Calculated here with r2SCAN in the unnamed code: mean nearest-neighbour distance and formation energy of 14 crystals of space group P4/m, one row per crystal.

```
crystal	mean nearest-neighbour distance (Å)	formation energy (eV/atom)
Li2BiAsO6	1.9662	-1.236
Li2TiWO6	1.9844	-2.566
Li2VBiO6	1.9892	-1.655
Li2NbSbO6	2.0417	-2.190
Li2TaNbO6	2.0506	-2.760
Hf5NbB4	2.2756	-0.532
VCrNi8	2.4513	-0.025
Ga3W2	2.5549	0.264
Ga3Mo2	2.5556	-0.030
GaNi5Hg4	2.5596	0.100
Ta2Ga3	2.6324	-0.183
Ti2Ga3	2.6335	-0.514
Ta2Al3	2.7030	-0.287
Ta2In3	2.8828	0.202
```

The largest mean nearest-neighbour distance in the table belongs to Ta2In3 (2.8828 Å), the smallest mean nearest-neighbour distance to Li2BiAsO6 (1.9662 Å). Crystals with a larger mean nearest-neighbour distance tend to have a higher formation energy as well, though not in every case. An exception is Ta2Al3 against Ga3W2. Its mean nearest-neighbour distance is larger (2.7030 Å against 2.5549 Å), yet its formation energy is lower (-0.287 eV/atom against 0.264 eV/atom). Caveat: calculations of this kind say nothing about whether each of these crystals can be made. Some exist only on paper.